# Calculated lattice parameter b, mean nearest-neighbour distance and formation energy of crystals of space group P2_1

Listed below are 6 crystals of space group P2_1 together with their lattice parameter b, mean nearest-neighbour distance and formation energy. These quantities were computed at the optB88-vdW level, and SIESTA 5.4.2 was used for all calculations.

```
crystal      b (Å)  mean nearest-neighbour distance (Å)  formation energy (eV/atom)
Pt4Si3Ge    6.0606                                 2.45                      −0.520
NiPdPt2Ge4  6.1718                                 2.48                      −0.326
Pd4Si3Ge    6.3350                                 2.48                      −0.410
Pd2Bi2TeSe  6.7255                                 2.77                      −0.293
Ni4Si3Ge    5.7128                                 2.31                      −0.368
Co4Si3Ge    5.9949                                 2.30                      −0.355
```

The smallest lattice parameter b is obtained for Ni4Si3Ge, with 5.7128 Å, and the largest for Pd2Bi2TeSe, with 6.7255 Å. In most cases, the mean nearest-neighbour distance is larger where the lattice parameter b is larger. An exception is found for Co4Si3Ge and Ni4Si3Ge. The lattice parameter b of Co4Si3Ge is larger (5.9949 Å against 5.7128 Å), yet its mean nearest-neighbour distance is smaller (2.30 Å against 2.31 Å). Averaged over the 3 crystals that contain palladium, the lattice parameter b is 6.4108 Å. For the rest of the table, the average is 5.9228 Å. Down the group, the lattice parameter b varies without a consistent direction: Ni4Si3Ge 5.7128 Å, Pd4Si3Ge 6.3350 Å, Pt4Si3Ge 6.0606 Å.